## Calculated mean nearest-neighbour distance, bulk modulus, density and Young's modulus for crystals of space group Cmmm

We use SevenNet 0.13.0 to calculate, with SevenNet-l3i5, the mean nearest-neighbour distance, bulk modulus, density and Young's modulus of 11 crystals of space group Cmmm. The table collects the results.

```
crystal	mean nearest-neighbour distance (Å)	bulk modulus (GPa)	density (g/cm³)	Young's modulus (GPa)
Lu3TaO7	2.08	167.0	9.49	230.30
MnAl4NiRu2	2.56	164.5	6.56	147.31
Sr4MgZnN4	2.19	58.0	4.13	75.98
TiIrO4	1.98	232.9	7.74	209.27
SnSiO4	1.85	215.9	5.75	308.04
Hg4TeSe3	2.92	54.8	9.41	39.90
Ba3Zr2SnO9	2.28	146.9	6.26	221.25
BiSbO4	2.07	139.4	7.48	152.63
IrWO4	2.03	204.5	10.47	208.30
MoTe2O9	1.93	132.6	4.53	234.59
LuMgScGe2	2.71	75.7	6.32	85.86
```

Crystals with a higher Young's modulus mostly have a smaller mean nearest-neighbour distance. The tendency fails for Ba3Zr2SnO9 against BiSbO4: the Young's modulus of Ba3Zr2SnO9 is higher (221.25 GPa versus 152.63 GPa), and still its mean nearest-neighbour distance is larger (2.28 Å versus 2.07 Å). SnSiO4 has the highest Young's modulus in the table, 308.04 GPa, and Hg4TeSe3 has the lowest Young's modulus, 39.90 GPa.